The density and density of states near the Fermi level of 8 crystals that contain tantalum, calculated at the LDA level with GPAW 26.7.0, are listed in the table.

```
crystal,structure,density (g/cm³),DOS within 0.2 eV of the Fermi level (states/eV per atom)
ZrTaSiGe,Pmm2,9.3,0.5
NaSrTa2O6,Cmmm,7.8,0.2
TiTaCu2,Heusler,10.6,1.1
TiTa2C3,Immm,11.8,0.3
TiTa,Cmmm,11.5,1.7
TaS2,P6_3/mmc,7.4,0.8
TaGe2,I4/mmm,11.6,0.3
ZrTaGe2,Pmm2,10.1,0.5
```

Within this table, the density of states near the Fermi level shows no systematic dependence on the density. Similar densities are obtained for TiTa and TaGe2 (11.5 g/cm³ against 11.6 g/cm³), whereas their densities of states near the Fermi level are clearly distinct (1.7 states/eV per atom against 0.3 states/eV per atom). The densities range from 7.4 g/cm³ for TaS2 to 11.8 g/cm³ for TiTa2C3.